Calculated band gaps for crystals of space group R3m

I ran HSE06@PBE calculations in GPAW for 14 crystals of space group R3m. The table gives their band gaps. The structures were not relaxed with the method used here. That step was done with PBEsol. The mean atomic mass was not calculated. It is read off from the formula of each crystal.

```
crystal         mean atomic mass (u)  band gap (eV)
SrZrO2                         52.71           0.94
NbAg3Te3S                     103.92           1.81
CdSnSe2                        97.27           1.07
Al8C4S3O                       23.50           1.28
Si4GeSn3C8                     39.82           1.68
SiPbC2                         64.83           1.33
NaAgBrCl                       61.55           3.62
Ga2CS                          45.88           1.71
Sr3LaTa3O12                    59.82           5.02
Cs4NaLiGa2Cl12                 56.32           4.59
GeSnSeS                        75.59           0.29
Cs2SeI3Br3                    107.24           1.91
Ca3LaTa3O12                    52.31           4.92
Hf2GeN4                        69.38           1.47
```

For band gap, Sr3LaTa3O12 is at the top with 5.02 eV. GeSnSeS is at the bottom with 0.29 eV. There is no clear link between mean atomic mass and band gap among these crystals.

The mean band gap is 1.01 eV for the 3 crystals that contain tin. It is 2.60 eV for all others. SrZrO2 and Ca3LaTa3O12 have nearly the same mean atomic mass, 52.71 u and 52.31 u. Their band gap differs clearly, 0.94 eV against 4.92 eV.